## Results for point defects in crystals that contain sulfur: distance to the site's neighbours and change in volume per atom

For this sheet I ran rVV10 calculations in the unnamed plane-wave code on 10 point defects in crystals that contain sulfur. The table gives the resulting distance to the site's neighbours and change in volume per atom.

| crystal | crystal structure | defect | mean distance to neighbours (Å) | change in volume (%) |
|---|---|---|---|---|
| Sb2S3 | Pnma | Se-doped, cell of 40 atoms | 2.797 | 0.59 |
| Ga8Se5S3 | P3m1 | Ge-doped, cell of 48 atoms | 2.535 | 0.49 |
| Ge8Se7S | Pm | 12.5% Ga | 2.624 | -0.66 |
| Bi2Te2S | R-3m | Se-doped, cell of 35 atoms | 2.915 | -0.96 |
| MoS2 | P6_3/mmc | Ce-doped, cell of 24 atoms | 2.643 | 4.60 |
| TiMoSe2S2 | P3m1 | Cl-doped, cell of 24 atoms | 2.554 | 0.26 |
| HfS2 | CdI2 type | 12.5% Ge | 2.830 | -1.93 |
| SnS2 | P6_3mc | Pd-doped, cell of 24 atoms | 2.464 | -2.34 |
| Sb2AsS2 | C2/m | Sn-doped, cell of 30 atoms | 2.850 | 1.23 |
| GeSnS3 | P2_1/c | Br-doped, cell of 40 atoms | 2.706 | 1.60 |

I looked for a connection between the change in volume per atom and the distance to the site's neighbours but see none that is clear.